The table lists the effective electron mass and band gap of 8 crystals that contain tin, calculated with revTPSS in VASP.

| crystal | electron mass (mₑ) | band gap (eV) |
|---|---|---|
| SrSnO3 (cubic perovskite) | 0.184 | 1.32 |
| SnSiO4 (I4_1/a) | 0.257 | 2.18 |
| Mg4Si2GeSnN8 (P1) | 0.274 | 2.70 |
| TiGe2SnO6 (P4/mmm) | 0.275 | 1.56 |
| Zn2Hg2SnS5 (Imm2) | 0.333 | 0.73 |
| ZrSnPb2O6 (R3m) | 0.333 | 2.93 |
| ZrGe2SnO6 (R3m) | 0.695 | 2.35 |
| TiSi2SnO8 (Pmmm) | 0.866 | 1.37 |

Across these crystals, the band gap does not follow the effective electron mass in any clear way. The effective electron mass barely separates Mg4Si2GeSnN8 (0.274 mₑ) from TiGe2SnO6 (0.275 mₑ), while the band gap does: 2.70 eV against 1.56 eV. Zn2Hg2SnS5 shows the smallest band gap, 0.73 eV, and ZrSnPb2O6 the largest, 2.93 eV. Calculations of this kind do not show whether all of these crystals can be made, and some of them exist only on paper.